Films with (101) faces compared by work function and net spin moment per atom

Here we compare 6 films with (101) faces. For each one the table gives the work function and net spin moment per atom. The values come from LDA calculations in VASP. All structures are first relaxed with PBEsol. Only then do we compute the values.

```
crystal        crystal structure    film  work function (eV)  net moment per atom (μB)
CaCo2As2(101)             I4/mmm   3.7 Å               4.741                      0.00
SrCo2P2(101)              I4/mmm   3.5 Å               4.790                      0.29
Co2B(101)                 I4/mcm   7.9 Å               5.104                      0.59
MnSn2(101)                I4/mcm  10.3 Å               4.545                      0.72
Fe2B(101)                 I4/mcm   8.0 Å               4.732                      1.16
BaMn2Sb2(101)             I4/mmm   4.2 Å               4.293                      1.34
```

The work function of Co2B(101) is 5.104 eV. This is the largest value here. The smallest value belongs to BaMn2Sb2(101), at 4.293 eV. The table shows a trend. The net spin moment per atom is usually smaller in crystals whose work function is larger. An exception is Co2B(101) against CaCo2As2(101). Its work function is larger (5.104 eV against 4.741 eV), yet its net spin moment per atom is larger (0.59 μB against 0.00 μB). The work function of CaCo2As2(101) is 4.741 eV. The work function of Fe2B(101) is 4.732 eV, nearly the same. Yet the net spin moment per atom is 0.00 μB for CaCo2As2(101) and 1.16 μB for Fe2B(101).